A comparison of minimum direct gap and volume per atom in crystals that contain chlorine

The table below lists the minimum direct gap and volume per atom of 7 crystals that contain chlorine, calculated with r2SCAN in VASP.

| crystal | minimum direct gap (eV) | volume per atom (Å³) |
|---|---|---|
| BaCl2 (fluorite) | 6.03 | 33.407 |
| Na3YCl6 (P2_1/c) | 5.82 | 24.787 |
| RbK2BiCl6 (Fm-3m) | 4.44 | 37.983 |
| Rb2SeCl6 (Fm-3m) | 2.90 | 28.231 |
| Tl2AgBiCl6 (Fm-3m) | 2.52 | 30.290 |
| Cs2Pb2Br5Cl (Fmm2) | 2.22 | 39.440 |
| InCdS2Cl (P2/m) | 1.19 | 24.270 |

The data do not indicate a systematic dependence of the volume per atom on the minimum direct gap. Of all entries, BaCl2 has the largest minimum direct gap and InCdS2Cl the smallest minimum direct gap, at 6.03 eV and 1.19 eV respectively.